Below are 13 films with (11-20) faces that contain palladium. For each, the table gives work function and mean nearest-neighbour distance as calculated with PBEsol in Quantum ESPRESSO.

```
crystal           crystal structure                    film  work function (eV)  mean nearest-neighbour distance (Å)
In3NiPd(11-20)                 P3m1                   6.7 Å                4.42                               2.6459
In2NiAgPd(11-20)               P3m1                   8.7 Å                4.43                               2.6229
FePd(11-20)                    R-3m                   4.0 Å                4.63                               2.5014
CoPd(11-20)                 WC type                   5.3 Å                4.66                               2.3969
CoPdO2(11-20)                  R-3m                   7.0 Å                4.68                               1.8794
Ni2Pd(11-20)                  P-3m1                   6.5 Å                4.69                               2.4053
NiPd(11-20)                    R-3m                   5.3 Å                4.79                               2.4619
AgAu3Pd2(11-20)                   –  8 Å, Ag at the surface                4.83                               2.7783
PdPtTe2(11-20)                  R3m                   8.0 Å                4.87                               2.6038
NiAu3Pd2(11-20)                   –  8 Å, Ni at the surface                4.94                               2.6098
PdSe(11-20)               NiAs type                   7.6 Å                5.09                               2.5259
AuPd(11-20)                       –  8 Å, Pd at the surface                5.16                               2.7431
PdS(11-20)                NiAs type                   5.4 Å                5.22                               2.3954
```

Mean nearest-neighbour distance ranges from 1.8794 Å for CoPdO2(11-20) to 2.7783 Å for AgAu3Pd2(11-20). No clear trend connects work function with mean nearest-neighbour distance for these crystals. CoPd(11-20) and CoPdO2(11-20) have nearly the same work function, 4.66 eV and 4.68 eV. Their mean nearest-neighbour distance differs clearly: 2.3969 Å for CoPd(11-20), 1.8794 Å for CoPdO2(11-20).